## Crystals that contain tungsten compared by densities of states near the Fermi level

We use GPAW 26.7.0 to calculate, with PBE, the densities of states near the Fermi level of 11 crystals that contain tungsten. The table collects the results. The formula gives the mean atomic mass directly, independent of the calculations.

| crystal | structure | mean atomic mass (u) | DOS within 0.2 eV of the Fermi level (states/eV per atom) |
|---|---|---|---|
| TiVWN3 | P3m1 | 54 | 0.510 |
| IrWO6 | P4/mmm | 59 | 0.402 |
| Sr2CuWS6 | Fm-3m | 61 | 0.490 |
| WTeS6 | R-3 | 63 | 0.504 |
| Ti2PtWSi4 | Pm | 73 | 0.432 |
| NbWMo6 | Pmmm | 107 | 0.518 |
| HfW3Si3Ge | Pm | 111 | 0.441 |
| TaNiWMo | F-43m | 130 | 1.128 |
| ZrW2 | cubic Laves | 153 | 0.468 |
| HfTiW4 | F-43m | 160 | 0.428 |
| W3GePb5 | Fmm2 | 184 | 0.656 |

Of all entries, TaNiWMo shows the highest density of states near the Fermi level (1.128 states/eV per atom), while IrWO6 shows the lowest density of states near the Fermi level (0.402 states/eV per atom). Across the table, the mean atomic mass and the density of states near the Fermi level vary without a clear pattern between them.